Calculated change in volume per atom, density of states near the Fermi level and distance to the site's neighbours of point defects in crystals that contain arsenic

Calculations with rev-vdW-DF2 in CP2K yielded the change in volume per atom, density of states near the Fermi level and distance to the site's neighbours of 7 point defects in crystals that contain arsenic, which are listed below.

```json
[
  {"crystal": "SrAl2InAs", "crystal structure": "P3m1", "defect": "Pb-doped, cell of 30 atoms", "change in volume (%)": 1.888, "DOS within 0.4 eV of the Fermi level (states/eV per atom)": 0.348, "mean distance to neighbours (Å)": 2.927},
  {"crystal": "WAsI", "crystal structure": "Pm", "defect": "25% Nb", "change in volume (%)": 2.903, "DOS within 0.4 eV of the Fermi level (states/eV per atom)": 0.484, "mean distance to neighbours (Å)": 2.862},
  {"crystal": "Zr2AlAsTe2", "crystal structure": "P-4m2", "defect": "25% Ge", "change in volume (%)": -0.141, "DOS within 0.4 eV of the Fermi level (states/eV per atom)": 0.278, "mean distance to neighbours (Å)": 2.825},
  {"crystal": "Nb4AsP3", "crystal structure": "C2", "defect": "25% Hf", "change in volume (%)": 2.978, "DOS within 0.4 eV of the Fermi level (states/eV per atom)": 0.463, "mean distance to neighbours (Å)": 2.621},
  {"crystal": "Nb2AsP", "crystal structure": "Imm2", "defect": "11.1% Si", "change in volume (%)": 0.333, "DOS within 0.4 eV of the Fermi level (states/eV per atom)": 0.343, "mean distance to neighbours (Å)": 2.603},
  {"crystal": "Cu3AsSe4", "crystal structure": "I-42m", "defect": "Mo-doped, cell of 32 atoms", "change in volume (%)": -0.411, "DOS within 0.4 eV of the Fermi level (states/eV per atom)": 0.459, "mean distance to neighbours (Å)": 2.395},
  {"crystal": "CuAsS", "crystal structure": "Pnma", "defect": "25% P", "change in volume (%)": -2.639, "DOS within 0.4 eV of the Fermi level (states/eV per atom)": 0.119, "mean distance to neighbours (Å)": 2.339}
]
```

Among the crystals considered, WAsI with 25% Nb has the highest density of states near the Fermi level (0.484 states/eV per atom) and CuAsS with 25% P the lowest (0.119 states/eV per atom). For most of the crystals, a larger change in volume per atom goes together with a higher density of states near the Fermi level. One departure from the trend involves Nb2AsP with 11.1% Si and Mo-doped Cu3AsSe4: Nb2AsP with 11.1% Si has the larger change in volume per atom of the two (0.333 % versus −0.411 %) but the lower density of states near the Fermi level (0.343 states/eV per atom versus 0.459 states/eV per atom).